The table brings together 7 single layers and their effective electron mass, electron affinity and band gap, every figure the result of a calculation with r2SCAN+D3(BJ), run in GPAW.

```
crystal,electron mass (mₑ),electron affinity (eV),band gap (eV)
MgCd2Cl6,0.50,3.46,4.9
ZrSeS,0.47,5.17,1.1
CdH2O2,0.45,1.77,2.9
Zr2PtSnS8,0.41,5.49,1.2
InTe,0.34,3.69,2.0
SnSe2,0.32,5.20,1.1
Bi2BrClO2,0.27,4.59,3.0
```

As a loose trend, the electron affinity is smaller in those crystals whose band gap is larger. One pair that breaks the pattern is Zr2PtSnS8 and ZrSeS. Although Zr2PtSnS8 has a larger band gap (1.2 eV, compared with 1.1 eV for ZrSeS), its electron affinity is larger (5.49 eV, compared with 5.17 eV). For electron affinity, Zr2PtSnS8 sits at the upper end of the table with 5.49 eV and CdH2O2 at the lower end with 1.77 eV.